The volume per atom and Young's modulus of 11 crystals of space group Pm-3m are given in the table below. None of these values is measured: each was calculated with PET-OMAD-S in UPET.

```
crystal  volume per atom (Å³)  Young's modulus (GPa)
RbK3I4                 44.444                     13
K8Se3S                 35.720                     22
Y3ScSb4                27.696                     87
Pb4SeS3                26.430                     64
Ca4TeS3                24.750                     85
Si                     15.815                    104
Zr4AsN3                14.039                    262
Ca3ZnO4                12.640                    188
Na3LiH4                12.485                     45
Zn3CdO4                10.692                    170
TaW3C4                 10.438                    363
```

In most cases a higher Young's modulus goes with a smaller volume per atom. One exception concerns Y3ScSb4 and Na3LiH4. The Young's modulus is higher for Y3ScSb4 (87 GPa) than for Na3LiH4 (45 GPa), while the volume per atom of Y3ScSb4, at 27.696 Å³, is larger than that of Na3LiH4, at 12.485 Å³. Looking at the volume per atom, the two ends of the range are RbK3I4 at 44.444 Å³ and TaW3C4 at 10.438 Å³. Averaged over the 3 crystals that contain sulfur, the volume per atom is 28.967 Å³, compared with 18.531 Å³ for the rest.